Below are the calculated formation energy and shear modulus of 10 crystals of three elements. All values were obtained with PET-OMAD-S in UPET.

| crystal | structure | formation energy (eV/atom) | shear modulus (GPa) |
|---|---|---|---|
| HfVB2 | Pmn2_1 | −0.7546 | 170 |
| HfNbSi4 | Amm2 | −0.5993 | 88 |
| ZrTiSi | Cmcm | −0.7495 | 68 |
| Pt8SiGe3 | P4/mmm | −0.4855 | 55 |
| ZrTiSi2 | Pmmm | −0.6002 | 49 |
| GaAlP2 | P-4m2 | −0.4823 | 44 |
| InRuPb | Imma | 0.2160 | 36 |
| CuAu2Sn3 | R-3c | −0.1548 | 25 |
| Cu2Au3Sn | P1 | −0.0339 | 18 |
| Ag7Au2Sn3 | Amm2 | 0.0635 | 9 |

InRuPb shows the highest formation energy, 0.2160 eV/atom, while HfVB2 shows the lowest formation energy, −0.7546 eV/atom. As a rule, though with exceptions, the crystals with a higher formation energy have a lower shear modulus. The tendency does not hold for InRuPb and Cu2Au3Sn. The formation energy of InRuPb is higher, 0.2160 eV/atom against −0.0339 eV/atom, but its shear modulus, 36 GPa, is higher than that of Cu2Au3Sn, 18 GPa.